Calculations with optB88-vdW in VASP give the band gaps of 11 crystals that contain oxygen, collected in the table. These calculations start from structures relaxed with PBEsol. The column of mean atomic mass is derived from the formula alone.

| crystal | structure | band gap (eV) | mean atomic mass (u) |
|---|---|---|---|
| In3Ag5O4 | C2/m | 0.00 | 79.0 |
| YO | zinc blende | 0.00 | 52.5 |
| VW2MoO10 | Cm | 0.00 | 48.2 |
| Ce2TiO6 | P-3m1 | 1.03 | 47.1 |
| Ti4Pb2O9F2 | C2/m | 2.35 | 46.3 |
| SrNbO3 | cubic perovskite | 0.00 | 45.7 |
| VWO5 | Amm2 | 0.00 | 45.0 |
| CaTi2PbO6 | Pmm2 | 2.38 | 43.9 |
| TiSiO4 | C2 | 3.50 | 23.3 |
| SiO2 | P6_222 | 5.53 | 20.0 |
| SiO2 | P3_221 | 5.83 | 20.0 |

Averaged over the 3 crystals that contain silicon, the band gap is 4.95 eV. The remaining crystals average 0.72 eV. Crystals with a larger band gap tend to have a lower mean atomic mass. Ce2TiO6 departs from this trend: its band gap of 1.03 eV exceeds the 0.00 eV of VWO5, yet its mean atomic mass of 47.1 u is higher than the 45.0 u of VWO5.